Here we report the longitudinal speed of sound, elastic constant C11 and elastic constant C44 for 15 crystals that contain hafnium, all calculated with r2SCAN using VASP.

```
crystal                    longitudinal speed of sound (km/s)  C11 (GPa)  C44 (GPa)
HfTiC2 (P4/mmm)                                         7.457        502      184.0
Ba2HfTiO6 (Fm-3m)                                       6.696        326      113.4
HfTaC2 (P4/mmm)                                         6.609        580      203.6
SrHfO3 (cubic perovskite)                               6.582        377       90.0
HfAl3 (Cu3Au type)                                      5.744        197       82.0
HfNiSi (half-Heusler)                                   5.667        299       98.4
HfRu2Sn (Heusler)                                       5.513        390      120.5
Hf2SeN2 (P-3m1)                                         5.305        299      100.3
HfPdSi (half-Heusler)                                   5.111        218       87.2
HfTiCl6 (Fm-3m)                                         4.977        110       14.2
HfW2 (cubic Laves)                                      4.737        354      114.2
HfCo (CsCl type)                                        4.630        275       81.8
HfAs (rock salt)                                        4.620        334       39.2
Hf3Pd5 (P4/mmm)                                         4.402        226       56.3
HfIr (P4/mmm)                                           4.232        320       73.0
```

A higher longitudinal speed of sound generally goes with a higher elastic constant C44 in this table. HfAl3 breaks the pattern relative to HfW2. Its longitudinal speed of sound is higher (5.744 km/s against 4.737 km/s), while its elastic constant C44 is lower (82.0 GPa against 114.2 GPa). One more exception comes from SrHfO3 and HfRu2Sn. Although SrHfO3 has the higher longitudinal speed of sound, 6.582 km/s compared with 5.513 km/s, its elastic constant C44 of 90.0 GPa is lower than the 120.5 GPa of HfRu2Sn. Nearly equal longitudinal speeds of sound (6.696 km/s for Ba2HfTiO6, 6.609 km/s for HfTaC2) go with clearly different elastic constants C44 (113.4 GPa and 203.6 GPa). The table's highest longitudinal speed of sound belongs to HfTiC2 (7.457 km/s), its lowest to HfIr (4.232 km/s). For the 3 crystals that contain titanium, the longitudinal speed of sound averages 6.377 km/s, compared with 5.263 km/s for the rest.